Using UPET 0.3.1 and PET-OMat-S, we determined the transverse speed of sound, mean nearest-neighbour distance, bulk modulus and Young's modulus of 11 crystals of space group Pm-3m. The table summarizes these results.

| crystal | transverse speed of sound (km/s) | mean nearest-neighbour distance (Å) | bulk modulus (GPa) | Young's modulus (GPa) |
|---|---|---|---|---|
| Al4As3P | 3.2 | 2.6231 | 85 | 110.68 |
| Pb4Se3S | 1.7 | 3.0827 | 47 | 60.73 |
| Sc3AlC | 5.1 | 2.4425 | 98 | 189.51 |
| Na4Li8Hg3Pb | 1.3 | 2.9951 | 20 | 22.15 |
| Sc3InN | 4.1 | 2.4216 | 104 | 197.65 |
| ZnCo3N | 3.4 | 2.0271 | 189 | 245.53 |
| Ca3SeC | 3.8 | 2.6799 | 49 | 98.46 |
| VGaCo2 | 3.3 | 2.4855 | 173 | 228.13 |
| Mn4P | 1.9 | 2.3804 | 53 | 46.96 |
| La3ScBr3 | 1.9 | 3.1119 | 34 | 46.16 |
| Hf4CN3 | 3.4 | 2.2818 | 253 | 392.95 |

Crystals with a higher bulk modulus mostly showed a smaller mean nearest-neighbour distance. Against this tendency, the bulk modulus of VGaCo2 (173 GPa) exceeded that of Mn4P (53 GPa), while the mean nearest-neighbour distance of VGaCo2, at 2.4855 Å, was larger than that of Mn4P, at 2.3804 Å. The largest mean nearest-neighbour distance in the table was found for La3ScBr3, at 3.1119 Å, and the smallest for ZnCo3N, at 2.0271 Å.